We report the product of resistivity and mean free path, elastic constant C44 and Drude plasma energy of 11 crystals of space group I4/mmm, calculated at the PBEsol level with Quantum ESPRESSO.

| crystal | resistivity × mean free path (×10⁻¹⁶ Ω m²) | C44 (GPa) | Drude plasma energy (eV) |
|---|---|---|---|
| NbAl3 | 71.67 | 110.22 | 1.67 |
| TaAl3 | 48.02 | 110.26 | 2.00 |
| Hf2Au | 19.71 | 84.02 | 3.74 |
| BaAl4 | 24.54 | 33.15 | 3.88 |
| LaNi2P2 | 15.04 | 110.83 | 4.07 |
| SrRh2P2 | 13.89 | 26.03 | 4.35 |
| TiW2 | 6.57 | 50.75 | 6.45 |
| Ni2Si | 8.79 | 79.01 | 6.67 |
| TaW2 | 9.55 | 124.24 | 6.92 |
| W2Mo | 7.32 | 136.38 | 7.91 |
| TaAs2 | 7.53 | 79.60 | 8.23 |

The Drude plasma energy and the elastic constant C44 do not appear to be related in any systematic way here. Values of the elastic constant C44 range from 26.03 GPa for SrRh2P2 to 136.38 GPa for W2Mo.